For 10 crystals that contain niobium, the densities were calculated with PBEsol, using VASP 6.6.1. The results are given in the following table. Values of the mean atomic mass were taken from the chemical formula and did not come from the calculations. The calculations gave no indication of whether every crystal considered could be synthesized. Some were known only as hypothetical structures.

```
crystal     structure  mean atomic mass (u)  density (g/cm³)
Li2Nb2N3F3         C2                    30             4.28
HfTi4NbC6        P3m1                    45             7.06
ZrNb3N4          C2/m                    53             8.16
NbWMoSi6         Fmm2                    60             7.30
HfNb3N4          Pmm2                    64            10.02
NbWBr2N2        P-6m2                    77             8.49
Hf2TaNb2C5       C2/m                    78            11.39
TiNbRh4         F-43m                    92            10.15
TaNbW4           Cmmm                   168            17.22
NbHg6           Fm-3m                   185            13.68
```

Of the crystals in the table, TaNbW4 had the highest density, at 17.22 g/cm³, and Li2Nb2N3F3 the lowest, at 4.28 g/cm³. In most cases, a higher mean atomic mass was accompanied by a higher density. A comparison of NbWMoSi6 and ZrNb3N4 gave a contrary result: NbWMoSi6 had a higher mean atomic mass (60 u, against 53 u for ZrNb3N4), but its density was lower (7.30 g/cm³, against 8.16 g/cm³). The density difference between NbWMoSi6 and ZrNb3N4 arose from the space per atom: the atoms of NbWMoSi6 occupied 13.69 Å³ and those of ZrNb3N4 10.84 Å³, which more than offset the greater mean atomic mass of NbWMoSi6. The 4 crystals that contain nitrogen had a mean density of 7.74 g/cm³, against 11.13 g/cm³ for the others.